Crystals that contain cerium, calculated mean nearest-neighbour distance and elastic constant C11

Calculations with PBEsol in VASP were carried out for 6 crystals that contain cerium. The table lists the resulting mean nearest-neighbour distance and elastic constant C11.

| crystal | structure | mean nearest-neighbour distance (Å) | C11 (GPa) |
|---|---|---|---|
| CeSn3 | Cu3Au type | 3.2788 | 109.4 |
| CePdSn | half-Heusler | 2.8677 | 158.8 |
| Ce2ZrS6 | P-3m1 | 2.6955 | 136.6 |
| CeIrAs | P6_3/mmc | 2.6701 | 230.4 |
| CeO | rock salt | 2.4572 | 369.7 |
| CeO2 | fluorite | 2.3373 | 358.1 |

Of all entries, CeSn3 had the largest mean nearest-neighbour distance (3.2788 Å) and CeO2 the smallest (2.3373 Å). Crystals with a larger mean nearest-neighbour distance generally had a lower elastic constant C11. CePdSn and Ce2ZrS6 went against this trend. CePdSn had the larger mean nearest-neighbour distance of the two (2.8677 Å against 2.6955 Å), yet its elastic constant C11 was higher: 158.8 GPa against 136.6 GPa.